## Point defects in crystals that contain oxygen and their maximum atomic spin moment and gap between filled and empty levels

Here we collect 10 point defects in crystals that contain oxygen. For each one the table gives the maximum atomic spin moment and gap between filled and empty levels, calculated with PBEsol using SIESTA. Structure relaxation was done beforehand, using r2SCAN.

```
crystal    crystal structure                             defect  max. spin moment of an atom (μB)  gap between filled and empty levels (eV)
SiO2                P4_12_12                           12.5% Fe                             3.122                                     0.739
Ba2LaRuO6                P-1         Cl-doped, cell of 40 atoms                             1.769                                     0.000
LiV2O5                  Pnma          W-doped, cell of 32 atoms                             1.470                                     0.000
HfO2                P4_2/mnm       Hf vacancy, cell of 23 atoms                             0.774                                     0.000
ZrGeO4                I4_1/a         Ta-doped, cell of 24 atoms                             0.642                                     0.088
Ba2LaTaO6               Pmm2  Ta interstitial, cell of 31 atoms                             0.456                                     0.202
LiTaO3                   R3c         Hg-doped, cell of 70 atoms                             0.393                                     0.209
NaLaZr2O6               Imm2       La vacancy, cell of 39 atoms                             0.268                                     0.000
Al2SiO5                 Pnma         Zn-doped, cell of 32 atoms                             0.162                                     0.000
KBi2SbO6                  R3        K vacancy, cell of 39 atoms                             0.159                                     0.046
```

Sorting by maximum atomic spin moment does not bring any clear order into gap between filled and empty levels for this set.